We calculated the density, formation energy and lattice parameter a of 13 crystals of space group P3m1 that contain selenium. The method was rev-vdW-DF2, and the program was VASP. Unlike the other columns, the mean atomic mass follows directly from the formula.

```
crystal      density (g/cm³)  formation energy (eV/atom)  mean atomic mass (u)   a (Å)
Ti3MoSe6S2             5.172                     −0.9989                    65  3.3898
TiTeSe                 5.832                     −0.9452                    85  3.6246
GaSbTeSe2              6.058                     −0.2543                    95  4.0040
Ga2Tl2TeSe3            6.461                     −0.2547                   114  4.0412
Nb2PtSe4S2             6.721                     −0.7398                    85  3.5139
ZrReSnSe6              6.748                     −0.5195                    97  3.7141
CuReSe2S2              7.213                     −0.0358                    79  3.3150
Pd4SnTe5Se5            7.521                     −0.2517                   105  3.9592
Hf2PtSe4S2             7.564                     −1.0942                   104  3.6827
W2Sn2Te3Se5            7.663                     −0.1205                   115  3.5645
NbPt3Se7S              8.276                     −0.4977                   105  3.6902
Bi4SeS                 8.685                     −0.1855                   158  4.1721
TaPtTe2Se2             8.781                     −0.3907                   132  3.7443
```

The table shows a trend. When the lattice parameter a is larger, the mean atomic mass is mostly higher too. Compare GaSbTeSe2 and W2Sn2Te3Se5: lattice parameter a 4.0040 Å and 3.5645 Å, mean atomic mass 95 u and 115 u. Here the crystal with the larger lattice parameter a has the lower mean atomic mass, against the trend.